# Computed maximum gap near the Fermi level and substitution energy across tin-doped crystals

So far, 16 tin-doped crystals have been calculated with PBEsol in VASP, and their maximum gap near the Fermi level and substitution energy are listed in the table.

| crystal | crystal structure | defect | max. gap near the Fermi level (eV) | substitution energy (eV) |
|---|---|---|---|---|
| ScTaPb2O6 | Pmm2 | Sn-doped, cell of 40 atoms | 2.27 | 0.1 |
| Na3AsS4 | I-43m | Sn-doped, cell of 32 atoms | 1.49 | 0.4 |
| Si2Ge3 | R3m | Sn-doped, cell of 30 atoms | 0.34 | 0.4 |
| GaInO3 | R32 | Sn-doped, cell of 40 atoms | 1.38 | 0.6 |
| InAlSb2 | I-42d | Sn-doped, cell of 32 atoms | 0.46 | 0.8 |
| FeAsS | P2_1/c | Sn-doped, cell of 36 atoms | 0.69 | 1.1 |
| GaIn3P4 | Amm2 | Sn-doped, −0.75% biaxial strain in the (001) plane, cell of 32 atoms | 0.34 | 1.2 |
| ScGa2InO6 | R3 | Sn-doped, cell of 40 atoms | 2.57 | 1.3 |
| GaAlAs2 | P-4m2 | Sn-doped, cell of 32 atoms | 0.74 | 1.4 |
| Ga3AlAs4 | I222 | Sn-doped, +0.5% biaxial strain in the (100) plane, cell of 32 atoms | 0.40 | 1.4 |
| MgZnO2 | Cm | Sn-doped, cell of 24 atoms | 0.94 | 1.6 |
| GaP | I-4m2 | Sn-doped, +2.4% biaxial strain in the (001) plane, cell of 32 atoms | 1.07 | 1.7 |
| AlGaAsP | R3m | Sn-doped, cell of 28 atoms | 1.06 | 1.8 |
| Sc3Al2N5 | R-3m | Sn-doped, cell of 40 atoms | 0.50 | 3.4 |
| KNaTaNbO6 | Pmmm | Sn-doped, cell of 40 atoms | 1.87 | 5.7 |
| ZrO2 | P2_1/c | Sn-doped, cell of 24 atoms | 3.28 | 5.9 |

At 5.9 eV, the substitution energy of Sn-doped ZrO2 is the highest in the set, while Sn-doped ScTaPb2O6 comes lowest with 0.1 eV. In this table, maximum gap near the Fermi level and substitution energy show no clear relation to each other. In these results, defects are neutral and energies refer to atoms exchanged with the pure elements.